**Calculated net spin moment per atom, volume per atom, density and density of states near the Fermi level of crystals that contain nickel**

All the values in the table below come from calculations, not measurements: PBE in VASP was used to work out the net spin moment per atom, volume per atom, density and density of states near the Fermi level of 12 crystals that contain nickel.

| crystal | structure | net moment per atom (μB) | volume per atom (Å³) | density (g/cm³) | DOS within 0.2 eV of the Fermi level (states/eV per atom) |
|---|---|---|---|---|---|
| Ni2Rh3 | C2/m | 0.25 | 12.9 | 11.0 | 1.76 |
| Ni4Pt | R-3m | 0.59 | 12.2 | 11.7 | 1.66 |
| MnFeNi5Pd | Amm2 | 1.22 | 11.9 | 8.9 | 0.71 |
| MnZnNi2 | Pmmm | 1.09 | 12.2 | 8.1 | 0.44 |
| CoNi2Pt | Pmmm | 0.86 | 12.2 | 12.6 | 1.26 |
| NiCu5 | P-6m2 | 0.02 | 11.8 | 8.8 | 0.47 |
| FeNi | I4_1/amd | 1.66 | 11.4 | 8.4 | 1.03 |
| FeCoNi | Imm2 | 1.61 | 11.2 | 8.6 | 1.13 |
| Fe3Ni2 | Immm | 1.80 | 11.4 | 8.3 | 0.86 |
| Ni2Pt | Immm | 0.57 | 12.6 | 13.7 | 1.52 |
| FeCo2Ni | R-3m | 1.60 | 11.1 | 8.7 | 1.18 |
| Ni5Pt | Pmmm | 0.60 | 11.8 | 11.5 | 1.64 |

- The net spin moment per atom ranges from 0.02 μB for NiCu5 up to 1.80 μB for Fe3Ni2.
- Broadly speaking, where the volume per atom is larger, the net spin moment per atom is smaller.
- Compare MnZnNi2 with NiCu5. Although MnZnNi2 has the larger volume per atom of the two (12.2 Å³ and 11.8 Å³), its net spin moment per atom of 1.09 μB is larger than the 0.02 μB of NiCu5.
- If we pick out the 5 crystals that contain iron, their average net spin moment per atom is 1.58 μB. For the others, it is 0.57 μB.